## Calculated work function and density of states near the Fermi level for films that contain tungsten

The table lists work function and density of states near the Fermi level for 17 films that contain tungsten. All values were calculated with r2SCAN in the unnamed code.

```
crystal	crystal structure	film	work function (eV)	DOS within 0.2 eV of the Fermi level (states/eV per atom)
WO2(100)	rutile	10.0 Å	5.950	0.305
WP2(010)	Cmc2_1	16.7 Å	4.956	0.278
Ir3W(10-11)	P6_3/mmc	16.1 Å	4.882	0.690
Ta3NbWC5(100)	–	9 Å, W at the surface	4.761	0.383
NbW2Mo(001)	–	9 Å, Nb at the surface	4.687	0.664
W3SeO5(110)	–	10 Å, Se at the surface	4.661	0.362
NbWO4(100)	Cmmm	10.5 Å	4.627	0.454
TiW2(010)	Cmmm	13.5 Å	4.626	0.986
WN(11-20)	WC type	7.2 Å	4.538	0.517
ScWO4(010)	Cmmm	6.9 Å	4.462	0.561
W2C(010)	Pbcn	6.0 Å	4.370	0.618
TaWSi4(010)	Cmmm	11.9 Å	4.364	0.364
W2B(101)	I4/mcm	7.2 Å	4.295	0.498
W4Mo(0001)	R-3m	18.2 Å	4.172	0.444
Al5W(10-10)	P6_322	12.8 Å	4.149	0.310
NbW2CN2(100)	C2	9.1 Å	3.498	0.363
NbW2Mo4(001)	–	10 Å, Nb at the surface	3.360	0.755
```

TiW2(010) has the highest density of states near the Fermi level in the table, 0.986 states/eV per atom. WP2(010) has the lowest density of states near the Fermi level, 0.278 states/eV per atom. The density of states near the Fermi level does not follow the work function in any clear way. In work function, NbW2Mo(001) and TiW2(010) are close, at 4.687 eV and 4.626 eV. In density of states near the Fermi level they are far apart, at 0.664 states/eV per atom and 0.986 states/eV per atom.